For 8 crystals that contain silver, the minimum optical phonon frequency, Young's modulus and effective hole mass were calculated with PBE using VASP, and the results are given below.

```
crystal	min. optical phonon at Γ (cm⁻¹)	Young's modulus (GPa)	hole mass (mₑ)
Ag2ClF (P4/mmm)	-32	16.9	0.68
LiTa2AgO6 (Cmmm)	-202	234.3	0.90
CuAgHgI4 (P222)	26	17.8	0.54
Li7Ag2N3 (R-3m)	-136	94.8	1.45
NbAg3Se4 (P-43m)	41	27.6	0.67
BaZrAg2Te4 (Cmm2)	22	22.4	0.58
NaAg3Cl4 (P-43m)	19	8.7	1.21
Cs2AgAsCl6 (Fm-3m)	45	24.8	0.45
```

In this table, the minimum optical phonon frequency tends to fall as the effective hole mass rises. Li7Ag2N3 has a larger effective hole mass than LiTa2AgO6 (1.45 mₑ against 0.90 mₑ), yet its minimum optical phonon frequency is higher: −136 cm⁻¹ against −202 cm⁻¹. Of all entries, Li7Ag2N3 has the largest effective hole mass, 1.45 mₑ, and Cs2AgAsCl6 the smallest, 0.45 mₑ.

Entries with a negative sign represent imaginary phonon frequencies. Their presence means the structure, in this form, is not dynamically stable.